Below we give the ionisation energy, maximum atomic spin moment, energy above the bulk and electron affinity for 8 single layers that contain oxygen, as calculated with rev-vdW-DF2 in VASP 6.6.1.

| crystal | ionisation energy (eV) | max. spin moment of an atom (μB) | energy above the bulk (J/m²) | electron affinity (eV) |
|---|---|---|---|---|
| NiCl2O8 | 8.11 | 1.58 | 0.1 | 6.642 |
| NiPO3 | 7.49 | 1.55 | 0.4 | 6.591 |
| V2NiO6 | 6.54 | 1.46 | 0.3 | 5.625 |
| Cr3AlCl4O4 | 5.84 | 2.83 | 0.2 | 4.958 |
| CrClO | 5.82 | 2.83 | 0.2 | 5.151 |
| CrBrO | 5.41 | 2.84 | 0.2 | 4.905 |
| NiH2O2 | 2.56 | 1.58 | 0.5 | 1.882 |
| MnH2O2 | 2.14 | 4.49 | 0.5 | 2.117 |

The maximum atomic spin moment and the ionisation energy run in opposite directions: where the maximum atomic spin moment is larger, the ionisation energy is usually lower. One exception is NiCl2O8: its maximum atomic spin moment is larger than that of V2NiO6 (1.58 μB against 1.46 μB), yet its ionisation energy is higher (8.11 eV against 6.54 eV). Although the maximum atomic spin moment of NiPO3 (1.55 μB) is close to that of NiH2O2 (1.58 μB), their ionisation energy differs clearly, at 7.49 eV and 2.56 eV. The maximum atomic spin moment ranges from 1.46 μB for V2NiO6 to 4.49 μB for MnH2O2.